The following 7 crystals with the zinc-blende structure were calculated with PBE in FLEUR, and the table reports their net spin moments per atom. Of the quantities listed, the mean atomic mass is the one determined by the formula and not by the calculations.

```
crystal  mean atomic mass (u)  net moment per atom (μB)
GdO                     86.62                      0.00
VN                      32.47                      0.38
ErAs                   121.09                      1.50
FeGe                    64.24                      0.98
TmSb                   145.34                      1.00
ErS                     99.66                      1.00
NiO                     37.35                      0.97
```

Taken as a whole, the entries with a higher mean atomic mass also show a larger net spin moment per atom in most cases. The trend does not hold for GdO and NiO. Although the mean atomic mass of GdO is higher (86.62 u compared with 37.35 u), its net spin moment per atom of 0.00 μB is smaller than the 0.97 μB of NiO. The net spin moments per atom range from 0.00 μB for GdO to 1.50 μB for ErAs.